Computed values for crystals that contain silicon: band gaps

The band gaps of 14 crystals that contain silicon are shown below. They were computed with VASP at the PBE0 level. All structures were first relaxed with r2SCAN. The values were then calculated on these structures. The column for mean atomic mass is taken from the formula of each crystal. It is not a calculated result.

```
crystal                band gap (eV)  mean atomic mass (u)
Ca3SiO (Pm-3m)                 1.083                  32.9
SiGe2 (P3m1)                   1.465                  57.8
Cu2HgSiTe4 (Ama2)              1.478                 108.3
Cu2HgSiTe4 (I-4)               1.677                 108.3
SiGe (zinc blende)             1.811                  50.4
MgSiSbAs (I2_12_12_1)          1.872                  62.3
FeSi (P2_13)                   2.272                  42.0
TiSiC2 (P3m1)                  2.319                  25.0
TiSiO4 (Pmmm)                  3.605                  23.3
Hf2SiGeO8 (Cmmm)               4.117                  48.8
Si2GeSnO8 (P-1)                5.271                  31.3
TiSiO4 (P321)                  6.175                  23.3
Si3SnO8 (C2/m)                 6.243                  27.6
ScAlSi2O7 (C2)                 7.334                  21.8
```

Among these crystals, the band gap is largest for ScAlSi2O7 and smallest for Ca3SiO. The values are 7.334 eV and 1.083 eV. The table shows a tendency. The higher the mean atomic mass, the smaller the band gap, in most cases. MgSiSbAs goes against this tendency when set beside Ca3SiO. Its mean atomic mass is higher (62.3 u against 32.9 u). Its band gap is larger (1.872 eV against 1.083 eV).